Density and mean nearest-neighbour distance of crystals of space group Cmmm

The density and mean nearest-neighbour distance given below for 16 crystals of space group Cmmm were obtained from revPBE calculations performed with SIESTA. The mean atomic mass listed in the table is not a calculated quantity but follows directly from the chemical formula.

| crystal | density (g/cm³) | mean nearest-neighbour distance (Å) | mean atomic mass (u) |
|---|---|---|---|
| TaNb | 12.3 | 2.8831 | 137 |
| TaMo | 13.4 | 2.7715 | 138 |
| ZrSi | 5.3 | 2.7462 | 60 |
| CaCuPt4 | 13.4 | 2.7198 | 147 |
| Al8Cu6IrRu | 6.8 | 2.5943 | 56 |
| ZrHfCo4Si4 | 7.5 | 2.3877 | 62 |
| NaLaZr2O6 | 5.2 | 2.2075 | 44 |
| Ti2SnPb3O9 | 8.1 | 2.1339 | 65 |
| MnFeF4 | 3.8 | 2.1027 | 31 |
| FeNiF4 | 4.2 | 2.0499 | 32 |
| TaNbO4 | 7.7 | 2.0377 | 56 |
| TaWO4 | 10.1 | 2.0157 | 71 |
| TaVO4 | 7.2 | 2.0051 | 49 |
| WMo3O8 | 7.3 | 2.0028 | 50 |
| ZrSiGe2O8 | 5.2 | 1.8999 | 33 |
| TiSiO4 | 4.1 | 1.8519 | 23 |

In most cases, a crystal whose mean atomic mass is higher also has a mean nearest-neighbour distance that is larger. The trend does not hold for TaWO4 and NaLaZr2O6. The mean atomic mass is higher for TaWO4 (71 u) than for NaLaZr2O6 (44 u), but the mean nearest-neighbour distance of TaWO4, 2.0157 Å, is smaller than the 2.2075 Å of NaLaZr2O6. A comparison of WMo3O8 with MnFeF4 gives a further counter-example. Despite its higher mean atomic mass (50 u, against 31 u for MnFeF4), WMo3O8 shows a mean nearest-neighbour distance of 2.0028 Å, which is smaller than the value of 2.1027 Å obtained for MnFeF4.